### Crystals of space group Cm: Young's modulus, density and bulk modulus

The table lists the Young's modulus, density and bulk modulus of 9 crystals of space group Cm. All values were calculated with PET-MAD-S 1.6+D3(BJ) in UPET.

```
crystal      Young's modulus (GPa)  density (g/cm³)  bulk modulus (GPa)
AlB5PN5                     135.91              2.2               79.22
ScB7N8                      206.20              2.6              149.77
Al2B3As5                    176.62              4.5               98.98
Al2In2BAs5                   99.88              5.0               70.22
InSbTe2Se                    27.82              6.3               27.73
InBiSb4Te9                   42.80              6.6               29.78
ScBi2SbTe6                   45.85              6.8               30.29
Bi2Sb2Te5Se                  40.29              6.9               28.58
W4Se5O3                      76.75              9.4               50.82
```

The density generally decreases with increasing bulk modulus. This holds for most, though not necessarily all, of the crystals. An example against the trend is W4Se5O3. Its bulk modulus of 50.82 GPa exceeds the 27.73 GPa of InSbTe2Se. Its density of 9.4 g/cm³ is nonetheless higher than that of InSbTe2Se, which is 6.3 g/cm³. 4 crystals in the table contain boron. Their mean density is 3.6 g/cm³. The remaining crystals average 7.2 g/cm³.